Using the unnamed code at the r2SCAN level, we computed the mean nearest-neighbour distance and band gap of 14 crystals that contain yttrium. The table collects these results.

```
crystal,structure,mean nearest-neighbour distance (Å),band gap (eV)
Y4O,Pm-3m,2.69,0.00
YIn2N3,P-3m1,2.36,1.36
CaY6Au,P-6m2,3.42,0.00
YGa2,P6/mmm,2.67,0.00
La2Y2Sc2O9,P3m1,2.24,3.25
GdY3Sc4O12,Pm,2.12,4.73
Y2AlN3,C2/m,2.17,1.05
YSc4N5,I4/m,2.22,0.42
YScPb,I4/mmm,3.13,0.00
Y2CO,R-3m,2.47,0.00
Y3InO6,Pc,2.20,4.32
LaYV2O8,I-4,1.84,3.23
Y2ScGaN4,R3m,2.30,0.96
Y2Ni2Ge,Immm,2.64,0.00
```

Crystals with a larger band gap mostly have a smaller mean nearest-neighbour distance, although this is a tendency rather than a strict rule. YIn2N3 and YSc4N5 go against this. The band gap is larger for YIn2N3 (1.36 eV) than for YSc4N5 (0.42 eV), whereas the mean nearest-neighbour distance of YIn2N3, 2.36 Å, is larger than that of YSc4N5, 2.22 Å. If we take only the 6 crystals that contain oxygen, we find a mean band gap of 2.59 eV, compared with 0.47 eV for all others.

Keep in mind that these calculations say nothing about whether every one of these crystals can actually be made. Some are known only from calculations.